For 9 crystals of two elements, the basal-plane product of resistivity and mean free path, Drude plasma energy and density of states near the Fermi level given here were computed at the WC level using FLEUR. The crystal structures used here had previously been relaxed with PBEsol. Of the quantities listed, the mean atomic mass is the one determined by the formula and not by the calculations.

| crystal | structure | basal-plane product of resistivity and mean free path (×10⁻¹⁶ Ω m²) | Drude plasma energy (eV) | DOS within 0.2 eV of the Fermi level (states/eV per atom) | mean atomic mass (u) |
|---|---|---|---|---|---|
| WC | WC type | 23.4 | 3.32 | 0.1 | 97.93 |
| ZrH2 | I4/mmm | 20.3 | 3.73 | 0.2 | 31.08 |
| MoC | WC type | 15.2 | 4.28 | 0.2 | 53.98 |
| TiAl | P4/mmm | 8.0 | 4.92 | 0.9 | 37.42 |
| MoP | WC type | 12.5 | 5.54 | 0.4 | 63.46 |
| CuIr | P4/mmm | 4.1 | 7.51 | 1.5 | 127.88 |
| CuMo | P4/mmm | 4.7 | 7.63 | 0.7 | 79.75 |
| AlAg | R-3m | 7.4 | 8.09 | 0.3 | 67.43 |
| MgAg | R-3m | 9.1 | 8.27 | 0.3 | 66.09 |

The Drude plasma energy is highest for MgAg and lowest for WC, with values of 8.27 eV and 3.32 eV respectively. A higher Drude plasma energy usually goes with a smaller basal-plane product of resistivity and mean free path in this table. The trend does not hold for MgAg and CuIr. Although the Drude plasma energy of MgAg is higher (8.27 eV compared with 7.51 eV), its basal-plane product of resistivity and mean free path of 9.1 ×10⁻¹⁶ Ω m² is larger than the 4.1 ×10⁻¹⁶ Ω m² of CuIr.